Crystals of space group R-3m: formation energy, density and maximum zone-centre phonon frequency without LO shift from calculation

For 11 crystals of space group R-3m, the formation energy, density and maximum zone-centre phonon frequency without LO shift were calculated with r2SCAN in VASP, and the table gathers the results. Mean atomic masses are fixed by the formula alone and are not outputs of the calculations.

```json
[
  {"crystal": "MgZr", "mean atomic mass (u)": 57.8, "formation energy (eV/atom)": 0.0718, "density (g/cm³)": 4.283, "max. phonon at Γ, no LO shift (cm⁻¹)": 234},
  {"crystal": "AgHF2", "mean atomic mass (u)": 36.7, "formation energy (eV/atom)": -1.4080, "density (g/cm³)": 4.390, "max. phonon at Γ, no LO shift (cm⁻¹)": 1449},
  {"crystal": "SiSn", "mean atomic mass (u)": 73.4, "formation energy (eV/atom)": 0.2551, "density (g/cm³)": 4.500, "max. phonon at Γ, no LO shift (cm⁻¹)": 451},
  {"crystal": "CdGeN2", "mean atomic mass (u)": 53.3, "formation energy (eV/atom)": 0.6670, "density (g/cm³)": 5.392, "max. phonon at Γ, no LO shift (cm⁻¹)": 920},
  {"crystal": "SrZrN2", "mean atomic mass (u)": 51.7, "formation energy (eV/atom)": -1.6052, "density (g/cm³)": 5.875, "max. phonon at Γ, no LO shift (cm⁻¹)": 598},
  {"crystal": "CsBiTe2", "mean atomic mass (u)": 149.3, "formation energy (eV/atom)": -0.7361, "density (g/cm³)": 5.971, "max. phonon at Γ, no LO shift (cm⁻¹)": 126},
  {"crystal": "InAlN2", "mean atomic mass (u)": 42.5, "formation energy (eV/atom)": -0.5716, "density (g/cm³)": 6.751, "max. phonon at Γ, no LO shift (cm⁻¹)": 703},
  {"crystal": "SnPbSe2", "mean atomic mass (u)": 121.0, "formation energy (eV/atom)": -0.5412, "density (g/cm³)": 7.074, "max. phonon at Γ, no LO shift (cm⁻¹)": 142},
  {"crystal": "CoAgO2", "mean atomic mass (u)": 49.7, "formation energy (eV/atom)": -0.9133, "density (g/cm³)": 7.963, "max. phonon at Γ, no LO shift (cm⁻¹)": 574},
  {"crystal": "ZrRuN2", "mean atomic mass (u)": 55.1, "formation energy (eV/atom)": -0.9483, "density (g/cm³)": 8.594, "max. phonon at Γ, no LO shift (cm⁻¹)": 591},
  {"crystal": "PtIr", "mean atomic mass (u)": 193.7, "formation energy (eV/atom)": 0.0895, "density (g/cm³)": 21.736, "max. phonon at Γ, no LO shift (cm⁻¹)": 199}
]
```

Across the table, maximum zone-centre phonon frequencies without LO shift run from 126 cm⁻¹ for CsBiTe2 to 1449 cm⁻¹ for AgHF2. As a rule, though not without exceptions, the maximum zone-centre phonon frequency without LO shift is lower where the mean atomic mass is higher. One pair that goes against it is CdGeN2 and CoAgO2. Although CdGeN2 has the higher mean atomic mass, 53.3 u compared with 49.7 u, its maximum zone-centre phonon frequency without LO shift of 920 cm⁻¹ is higher than the 574 cm⁻¹ of CoAgO2.